### Crystals of space group Cm that contain selenium: band gaps from calculation

Using PBEsol+D3(BJ) as implemented in GPAW, we computed the band gaps of 11 crystals of space group Cm that contain selenium, and the table shows them side by side. The structures themselves come from an earlier relaxation with PBE+D3(BJ). The mean atomic mass is not a calculated result. It follows directly from the chemical formula.

| crystal | mean atomic mass (u) | band gap (eV) |
|---|---|---|
| BiSbTe2Se | 133 | 0.000 |
| In2Bi2Te3Se3 | 127 | 0.000 |
| BiSb3Te3Se3 | 119 | 0.148 |
| Bi2Sb2Te2Se3S | 119 | 0.457 |
| BiSbSe3 | 114 | 0.157 |
| In6Te3Se2S | 105 | 0.499 |
| In6Te2Se3S | 101 | 0.552 |
| GaIn3TeSe3 | 97 | 0.244 |
| AlGa2In3Se4S2 | 74 | 0.645 |
| P2SeS2 | 41 | 0.000 |
| P4SeS5 | 36 | 0.000 |

Among the 5 crystals that contain indium, the mean band gap is 0.388 eV, compared with 0.127 eV among the others. As far as this table goes, band gap and mean atomic mass appear unrelated.